We start from 14 point defects in crystals that contain silicon. For each of them the table gives the distance to the site's neighbours and substitution energy, calculated at the r2SCAN level with the unnamed code.

| crystal | crystal structure | defect | mean distance to neighbours (Å) | substitution energy (eV) |
|---|---|---|---|---|
| WSi2 | I4/mmm | Zn-doped, cell of 48 atoms | 2.6304 | 0.9 |
| WMoSi2Ge2 | Amm2 | Zr-doped, cell of 36 atoms | 2.7205 | −0.2 |
| Ti3PtSi4 | Pm | W-doped, cell of 32 atoms | 2.6050 | 1.6 |
| Si | diamond | Mo-doped, cell of 54 atoms | 2.4471 | 2.9 |
| ThLaPt4Si4 | Cmmm | As-doped, cell of 30 atoms | 2.8708 | −0.4 |
| Zn2SiO4 | I-42d | In-doped, cell of 42 atoms | 2.1307 | 1.8 |
| CoSi2 | fluorite | Rh-doped, cell of 24 atoms | 2.3321 | 0.7 |
| SiC | zinc blende | Mg-doped, cell of 54 atoms | 2.0977 | 4.3 |
| Ta5Si3 | I4/mcm | Al-doped, cell of 32 atoms | 2.7929 | 0.6 |
| TaSi4C5 | P3m1 | Sb-doped, cell of 40 atoms | 2.1450 | 3.3 |
| Ni3Si | Cu3Au type | Sb-doped, cell of 32 atoms | 2.5455 | 1.7 |
| NiSi2 | fluorite | Zn-doped, cell of 24 atoms | 2.4467 | 3.2 |
| Sc5Si3 | P6_3/mcm | Hf-doped, cell of 48 atoms | 2.8331 | 0.3 |
| MgSiO3 | R-3 | Ga-doped, cell of 40 atoms | 1.9553 | 5.2 |

In most cases, the crystal with the higher substitution energy has the smaller distance to the site's neighbours. A counterexample is found in Sb-doped Ni3Si and Rh-doped CoSi2: 1.7 eV against 0.7 eV in substitution energy, so Sb-doped Ni3Si has the higher substitution energy, but 2.5455 Å against 2.3321 Å in distance to the site's neighbours, so its distance to the site's neighbours is larger. These are neutral defects. The energies assume that atoms are exchanged with the pure elements.